Calculation setup: PBE, code VASP 6.6.1. The table gives outward shift of the neighbours, maximum shift of a host atom and maximum gap near the Fermi level for 10 point defects in crystals that contain silicon.

\begin{tabular}{lrrrrr}
\hline
crystal & crystal structure & defect & mean outward shift of neighbours (Å) & max. shift of a host atom (Å) & max. gap near the Fermi level (eV) \\
\hline
HfSi2SnO8 & I-4m2 & Si vacancy (site 1 of 2), cell of 35 atoms & 0.057 & 0.1 & 1.870 \\
Mg2SiO4 & spinel & O vacancy, cell of 27 atoms & -0.082 & 0.1 & 2.374 \\
Ge2SiN4 & I-42d & Si vacancy, cell of 27 atoms & 0.079 & 0.1 & 1.482 \\
Si3Ge & R3m & Ge vacancy, +1.5\% biaxial strain in the (0001) plane, cell of 27 atoms & -0.198 & 0.2 & 0.503 \\
SiO2 & Cm & O vacancy (site 13 of 14), cell of 35 atoms & -0.296 & 0.3 & 5.297 \\
HfSi3O8 & P2 & Si vacancy (site 1 of 3), cell of 23 atoms & 0.155 & 0.3 & 4.999 \\
SiGeO4 & P2\_1 & Si vacancy, cell of 23 atoms & -0.205 & 0.6 & 2.082 \\
SiGeSn2O8 & Cmm2 & O vacancy (site 2 of 4), cell of 23 atoms & 0.234 & 0.6 & 1.976 \\
ZrSiO4 & F-43m & Si vacancy, cell of 23 atoms & -0.040 & 1.0 & 2.958 \\
ZnSiH6 & Imma & Si vacancy, cell of 31 atoms & -0.234 & 1.4 & 1.452 \\
\hline
\end{tabular}

The largest outward shift of the neighbours in the table belongs to the O vacancy in SiGeSn2O8 (0.234 Å), the smallest to the O vacancy in SiO2 (-0.296 Å). I see no consistent connection between outward shift of the neighbours and maximum shift of a host atom in these data.